**Results for crystals that contain potassium: density and mean nearest-neighbour distance**

The density and mean nearest-neighbour distance of 8 crystals that contain potassium were computed at the MACE-MPA-0 level with MACE. The table below collects the results.

```
crystal      structure  density (g/cm³)  mean nearest-neighbour distance (Å)
KBiS2             R-3m              4.6                               2.9603
K4Br2O          I4/mmm              2.4                               2.7939
KNa2AuO2          Pnnm              4.6                               2.2525
KSrZrNbO6        F-43m              4.8                               2.2075
KScZr2O6          Amm2              4.1                               2.1109
KIr4O8            I4/m              9.5                               2.0803
RbK2Cr2AgO8      P-3m1              3.4                               1.9664
KLaC2O6           C2/m              3.3                               1.5708
```

The calculated mean nearest-neighbour distance was largest for KBiS2 (2.9603 Å) and smallest for KLaC2O6 (1.5708 Å). The density showed no clear dependence on mean nearest-neighbour distance across the table. A similar mean nearest-neighbour distance did not mean a similar density: KScZr2O6 and KIr4O8 had 2.1109 Å and 2.0803 Å, yet 4.1 g/cm³ and 9.5 g/cm³.